Using PBE+D3(BJ) in GPAW 26.7.0, we calculated the band gaps of 11 crystals of space group Cm that contain tellurium, and the results are listed below. The geometries come from an earlier relaxation with PBEsol. Mean atomic mass needs no calculation of the crystal. It is fixed by the formula.

| crystal | band gap (eV) | mean atomic mass (u) |
|---|---|---|
| Zn6TeSe3S2 | 1.22 | 68 |
| Zn10TeSe8S | 1.02 | 72 |
| Be3CdTe4 | 2.01 | 81 |
| Mg3CdTe4 | 1.84 | 87 |
| Zn3CdTe4 | 1.10 | 102 |
| MgZnCd2Te4 | 1.13 | 103 |
| InSb3Te4Se2 | 0.00 | 115 |
| MgCd2HgTe4 | 0.78 | 120 |
| Zn3CdHg2Te6 | 0.40 | 123 |
| Cd3HgTe4 | 0.36 | 131 |
| HgCdTe2 | 0.00 | 142 |

There is a general tendency for the band gap to be smaller in crystals whose mean atomic mass is higher. Exceptions exist. Take Be3CdTe4: its mean atomic mass, 81 u, is higher than that of Zn6TeSe3S2, 68 u. Yet its band gap, 2.01 eV, is larger than that of Zn6TeSe3S2, 1.22 eV. The 4 crystals that contain mercury have a mean band gap of 0.39 eV. The rest average 1.19 eV.